# Crystals with the half-Heusler structure: longitudinal speed of sound, elastic constant C44, minimum optical phonon frequency and lattice parameter a from calculation

All values of longitudinal speed of sound, elastic constant C44, minimum optical phonon frequency and lattice parameter a in this table come from PET-OMat-S calculations performed with UPET 0.3.1 on 13 crystals with the half-Heusler structure.

```
crystal  longitudinal speed of sound (km/s)  C44 (GPa)  min. optical phonon at Γ (cm⁻¹)  a (Å)
AlCuIr                                  4.0          5                           177.20  5.687
BaSrGe                                  3.0          6                            92.99  7.892
GaInPt                                  3.3         21                           118.49  6.274
CdCuSb                                  3.7         27                            98.06  6.370
LiMgSb                                  4.1         30                           127.48  6.361
YPdBi                                   3.8         42                           120.55  6.734
MgCuSb                                  4.5         43                           156.20  6.233
TmNiAs                                  4.6         58                           172.50  6.034
NbNiSi                                  6.3         58                           245.94  5.674
ZrPdGe                                  5.0         64                           176.56  6.172
TaNiSi                                  5.4         68                           229.37  5.657
VNiSi                                   6.7         82                           281.07  5.470
HfNiGe                                  5.0         85                           191.31  5.847
```

Moving to entries with a higher minimum optical phonon frequency, one usually finds that the longitudinal speed of sound is higher as well. Compared with MgCuSb, AlCuIr has a higher minimum optical phonon frequency (177.20 cm⁻¹ vs. 156.20 cm⁻¹) and still a lower longitudinal speed of sound (4.0 km/s vs. 4.5 km/s), contrary to the trend. Each step down the group in VNiSi 6.7 km/s, NbNiSi 6.3 km/s, TaNiSi 5.4 km/s is accompanied by a decrease in the longitudinal speed of sound. The lowest longitudinal speed of sound is found for BaSrGe (3.0 km/s), the highest longitudinal speed of sound for VNiSi (6.7 km/s).